The table below contains 10 crystals that contain magnesium, together with their minimum optical phonon frequency and maximum zone-centre phonon frequency without LO shift as calculated in ABINIT with PBE. The mean atomic mass follows from the chemical formula alone and is not a result of the calculations.

```
crystal           structure  mean atomic mass (u)  min. optical phonon at Γ (cm⁻¹)  max. phonon at Γ, no LO shift (cm⁻¹)
Mg3ZnO4                Cmmm                    25                              147                                551.34
LiMgN          half-Heusler                    15                              429                                482.00
MgHgTeSe                R3m                   108                               35                                231.67
KMgH3      cubic perovskite                    13                              182                               1155.87
YbMg2Bi2              P-3m1                   128                               59                                211.26
MgSnN2                 P3m1                    43                              129                                645.88
MgSiN2                  R3m                    20                              203                               1032.21
BaMgS2                 R-3m                    56                              102                                256.45
MgCO3                  R-3c                    17                              200                               1407.29
Mg2HfTiO6             Fm-3m                    37                             −303                                913.03
```

On the whole, a higher minimum optical phonon frequency goes together with a lower mean atomic mass in this table. An exception is found in YbMg2Bi2 and Mg2HfTiO6: although the minimum optical phonon frequency of YbMg2Bi2 is higher (59 cm⁻¹ against −303 cm⁻¹), its mean atomic mass is higher than that of Mg2HfTiO6 (128 u against 37 u). Averaged over the 3 crystals that contain nitrogen, the minimum optical phonon frequency is 254 cm⁻¹. For the remaining crystals the mean is 60 cm⁻¹. Negative values in the phonon table are to be read as imaginary frequencies. Where one occurs, the structure in this form is not stable.